Table of band gap and mean nearest-neighbour distance for crystals that contain sulfur

Calculated quantities: band gap and mean nearest-neighbour distance. Set: 20 crystals that contain sulfur. Method: PBEsol. Program: VASP 6.6.1.

```
crystal        structure  band gap (eV)  mean nearest-neighbour distance (Å)
Pb6Te2SeS3          C2/m           0.30                               2.9981
Na6GeS             P-6m2           0.00                               2.9279
Cd4SnSe3S2          R-3m           0.00                               2.7752
Na2Mg3P2S         P4/mmm           0.00                               2.6134
MnZnSeS              R3m           0.00                               2.5640
Zr3P2S3            P-62m           0.00                               2.5558
InAuTeS       I2_12_12_1           0.00                               2.5529
BaTiS3              P4mm           0.00                               2.5345
LaSc3S6             Imm2           0.92                               2.5336
Ag2S            P4_32_12           0.00                               2.4987
MgHgS2            P6_3mc           0.71                               2.4773
TiSnS4                Pc           0.00                               2.4527
LiCuAgS2            C2/m           0.00                               2.4176
LiS3I               P6_3           1.74                               2.3944
AlCuTeS              P-4           1.09                               2.3928
ZnCu2PbSe2S2        Fmm2           0.00                               2.3528
Nb3CoS6           P6_322           0.00                               2.3298
ZrTi3S7O              Cm           0.46                               2.2257
YCuSO               Pmm2           0.00                               2.1598
KVSO                Pmm2           0.00                               2.1589
```

The largest value of mean nearest-neighbour distance is found for Pb6Te2SeS3, the smallest for KVSO. The two values are 2.9981 Å and 2.1589 Å. Band gap and mean nearest-neighbour distance do not follow each other in any evident way here.